**Crystals that contain gallium: volumes per atom**

The table holds calculated volumes per atom for 14 crystals that contain gallium. The method was r2SCAN, and the program was the unnamed code. Note the mean atomic mass column. It is taken from the formula, not from the calculations.

```
crystal           mean atomic mass (u)  volume per atom (Å³)
GaIn2As2P (P3m1)                 80.03                  25.7
GaInAs2 (Pmc2_1)                 83.60                  25.5
Al3Ga2InAs6 (Cm)                 65.40                  23.7
GaBSb2 (P-4m2)                   81.01                  23.1
AlGa3As2P2 (R3m)                 55.99                  21.5
Ga4As3N (P-43m)                  64.71                  19.4
SrGaGeH (P3m1)                   57.75                  19.2
AlGaSbN (P222_1)                 58.12                  18.3
Y2Ga8Co (P4/mmm)                 72.23                  17.7
Al7Ga (P4/mmm)                   32.32                  16.0
La2MnGaO6 (R-3)                  49.85                  11.9
YGa2N3 (Cmcm)                    45.06                  11.5
Sc2Ga3InN6 (Cm)                  41.50                  11.2
Sc3AlGaN5 (Cmcm)                 30.16                  10.5
```

Crystals with a larger volume per atom mostly have a higher mean atomic mass as well. Not every pair follows the trend. Take AlGa3As2P2 and Y2Ga8Co, with a volume per atom of 21.5 Å³ and 17.7 Å³. The mean atomic mass values are 55.99 u and 72.23 u. So the mean atomic mass of AlGa3As2P2 is lower, against the trend. Now group the crystals. Those that contain arsenic number 5. Their volume per atom averages 23.2 Å³, against 15.5 Å³ for the others. Of all the crystals, GaIn2As2P has the largest volume per atom. It is 25.7 Å³. At the other end stands Sc3AlGaN5, with 10.5 Å³.